Effective electron mass and band gap in a set of sheets that contain indium

The table below gives the effective electron mass and band gap of 9 sheets that contain indium, calculated with PBE in GPAW.

```json
[
  {"crystal": "YInSe2Cl2", "electron mass (mₑ)": 0.51, "band gap (eV)": 2.456},
  {"crystal": "Ga4In4Se5S3", "electron mass (mₑ)": 0.20, "band gap (eV)": 1.587},
  {"crystal": "AlInCdS4", "electron mass (mₑ)": 0.22, "band gap (eV)": 0.941},
  {"crystal": "YInTe2Cl2", "electron mass (mₑ)": 0.82, "band gap (eV)": 1.892},
  {"crystal": "InGeBiS4", "electron mass (mₑ)": 0.19, "band gap (eV)": 0.300},
  {"crystal": "Ga2In6Se5S3", "electron mass (mₑ)": 0.20, "band gap (eV)": 1.546},
  {"crystal": "InGeSbTe4", "electron mass (mₑ)": 0.24, "band gap (eV)": 0.416},
  {"crystal": "Al2GaInSe4", "electron mass (mₑ)": 0.47, "band gap (eV)": 2.024},
  {"crystal": "Al5Ga2InSe8", "electron mass (mₑ)": 0.54, "band gap (eV)": 2.051}
]
```

As a rule, though not without exceptions, the crystals with a larger band gap are also those with a larger effective electron mass. Ga4In4Se5S3 and InGeSbTe4 illustrate an exception: the band gap of Ga4In4Se5S3 (1.587 eV) is larger than that of InGeSbTe4 (0.416 eV), but the effective electron mass of Ga4In4Se5S3 (0.20 mₑ) is smaller than that of InGeSbTe4 (0.24 mₑ). The largest band gap in the table belongs to YInSe2Cl2 (2.456 eV). The smallest band gap belongs to InGeBiS4 (0.300 eV).